Calculations with PBE in CP2K were carried out for 19 crystals of space group C2/m that contain oxygen. The table gives the resulting mean nearest-neighbour distance, formation energy and band gap. Measured band gaps are generally larger than those obtained with PBE.

```
crystal    mean nearest-neighbour distance (Å)  formation energy (eV/atom)  band gap (eV)
VIr3O8                                    1.95                       −1.19            0.0
InCo2CuO4                                 1.98                       −0.86            0.0
Li2O3                                     1.64                       −0.93            0.0
HfNbO4                                    1.97                       −2.97            0.0
WMoO6                                     1.91                       −2.01            0.3
LuGaAg2O4                                 2.09                       −1.67            1.0
Na2AlCoO4                                 2.04                       −1.91            1.2
Hf2SiGeO8                                 1.89                       −2.70            1.4
Sr2PtSeO6                                 2.01                       −1.51            1.8
Hf4TiO10                                  2.14                       −3.37            1.9
Mg4SiSnO8                                 1.92                       −2.35            2.7
Mg4SiGeO8                                 1.89                       −2.40            3.0
BaCa3O4                                   2.41                       −2.75            3.0
BaSi2O5                                   1.83                       −2.58            3.3
Sr2ScTaO6                                 2.12                       −3.26            3.4
Al4GeO8                                   1.81                       −2.64            3.6
Sr2ZrGeO6                                 2.09                       −2.75            3.7
LaScO3                                    2.17                       −3.33            3.7
HfO2                                      1.99                       −3.57            5.0
```

There is a general tendency for the formation energy to be lower in crystals whose band gap is larger. Comparing Mg4SiSnO8 with HfNbO4 gives a counterexample. The band gap is larger for Mg4SiSnO8 (2.7 eV against 0.0 eV), while the formation energy is higher (−2.35 eV/atom against −2.97 eV/atom).